Here you find 6 crystals that contain gallium, each with its minimum optical phonon frequency, isotopically pure lattice thermal conductivity at 300 K and minimum direct gap. These numbers come from PBEsol calculations run in VASP 6.6.1.

```
crystal	structure	min. optical phonon at Γ (cm⁻¹)	lattice thermal conductivity at 300 K, single isotopes (W/(m K))	minimum direct gap (eV)
AlGa3Sb4	P-43m	49	31.8	0.28
InGaZnO4	R3m	86	21.7	1.16
Zn2GaCuS4	I-42m	88	20.1	1.30
Al5GaAs6	P-4m2	59	40.1	1.32
ScGa2InN4	R-3m	100	5.6	1.83
Ga2O3	C2/m	106	16.8	2.23
```

The largest minimum direct gap in the table belongs to Ga2O3, with 2.23 eV, and the smallest to AlGa3Sb4, with 0.28 eV. Crystals with a higher minimum optical phonon frequency mostly have a larger minimum direct gap as well. InGaZnO4 and Al5GaAs6 go against this tendency. With a minimum optical phonon frequency of 86 cm⁻¹, InGaZnO4 is above Al5GaAs6 (59 cm⁻¹), while the minimum direct gap of InGaZnO4, 1.16 eV, is smaller than that of Al5GaAs6, 1.32 eV. Bear in mind that some of these crystals exist only on paper, and calculations like these don't show which ones can be made.